Below you will find 8 films that contain gold with their work function and density of states near the Fermi level, all of them computed with PBE in Quantum ESPRESSO. The crystal structures were relaxed beforehand with a different method, PBEsol.

| crystal | crystal structure | film | work function (eV) | DOS within 0.2 eV of the Fermi level (states/eV per atom) |
|---|---|---|---|---|
| AuPt(11-20) | WC type | 12.5 Å | 5.168 | 0.60 |
| Ni2AuSn(110) | – | 9 Å, Sn at the surface | 4.739 | 0.63 |
| InCo2Au(100) | – | 7 Å, Co at the surface | 4.491 | 1.49 |
| AuSn(10-10) | – | 8 Å, Sn at the surface | 4.181 | 0.49 |
| Li2InAu(100) | – | 7 Å, Li at the surface | 3.490 | 0.49 |
| CuAu2Sn(10-10) | – | 8 Å, Cu at the surface | 4.824 | 0.30 |
| Au5Pt2(311) | – | 9 Å, Pt at the surface | 5.374 | 0.56 |
| InAu3(100) | – | 7 Å, Au at the surface | 4.756 | 0.43 |

The smallest work function belongs to Li2InAu(100), at 3.490 eV. The largest belongs to Au5Pt2(311), at 5.374 eV. Knowing the density of states near the Fermi level of one of these crystals doesn't tell you much about its work function. If you separate the 3 crystals that contain indium from the others, the mean work function comes to 4.246 eV for them and 4.857 eV for the rest.